This entry records mean nearest-neighbour distance and minimum direct gap of 10 crystals that contain tin. The values were calculated with PBEsol, using VASP. The mean atomic mass needed no calculation beyond the formula.

| crystal | structure | mean nearest-neighbour distance (Å) | mean atomic mass (u) | minimum direct gap (eV) |
|---|---|---|---|---|
| Si7Sn5 | Cm | 2.4628 | 65.85 | 0.26 |
| Ti3SnSe8 | P-4 | 2.4029 | 74.51 | 0.95 |
| KSn2BiO6 | P4/mmm | 2.1814 | 58.15 | 2.53 |
| SnPbO3 | P4mm | 2.1374 | 74.78 | 2.15 |
| MgSnBi2O6 | P4/mmm | 2.1054 | 65.70 | 1.22 |
| AuSn2AsO6 | Pmm2 | 2.0258 | 60.53 | 0.64 |
| SnO2 | Imma | 1.9726 | 50.24 | 1.80 |
| CdCo2SnO6 | R3 | 1.9417 | 44.50 | 0.70 |
| Mg4SiGeSn2N8 | P1 | 1.9279 | 34.21 | 1.82 |
| Si2SnPbO8 | Imm2 | 1.8168 | 42.51 | 1.22 |

- In mean nearest-neighbour distance, the table spanned 1.8168 Å (Si2SnPbO8) to 2.4628 Å (Si7Sn5).
- In most pairs of crystals, the one with the larger mean nearest-neighbour distance also had the higher mean atomic mass.
- The comparison of Si7Sn5 with SnPbO3 ran the other way. With 2.4628 Å against 2.1374 Å, Si7Sn5 had the larger mean nearest-neighbour distance, yet its mean atomic mass of 65.85 u was lower than the 74.78 u of SnPbO3.